### Calculated density, shear modulus, mean nearest-neighbour distance and transverse speed of sound of crystals that contain tin

Below, 6 crystals that contain tin are compared by their density, shear modulus, mean nearest-neighbour distance and transverse speed of sound, each calculated with optB86b-vdW as implemented in VASP.

| crystal | density (g/cm³) | shear modulus (GPa) | mean nearest-neighbour distance (Å) | transverse speed of sound (km/s) |
|---|---|---|---|---|
| Ba2TiSnO6 (Fm-3m) | 6.62 | 102.3 | 2.172 | 3.93 |
| BaSnO3 (cubic perovskite) | 7.08 | 95.7 | 2.245 | 3.68 |
| PtSn2 (fluorite) | 10.42 | 24.1 | 2.818 | 1.52 |
| SnSb (rock salt) | 6.86 | 26.4 | 3.076 | 1.96 |
| SnBi (rock salt) | 8.64 | 22.7 | 3.158 | 1.62 |
| ThSn3 (Cu3Au type) | 9.24 | 32.7 | 3.343 | 1.88 |

Broadly, crystals with a higher transverse speed of sound also tend to have a higher shear modulus. SnSb does not fit this tendency: its transverse speed of sound is higher than that of ThSn3 (1.96 km/s against 1.88 km/s), yet its shear modulus is lower (26.4 GPa against 32.7 GPa). The transverse speed of sound spans from 1.52 km/s for PtSn2 up to 3.93 km/s for Ba2TiSnO6.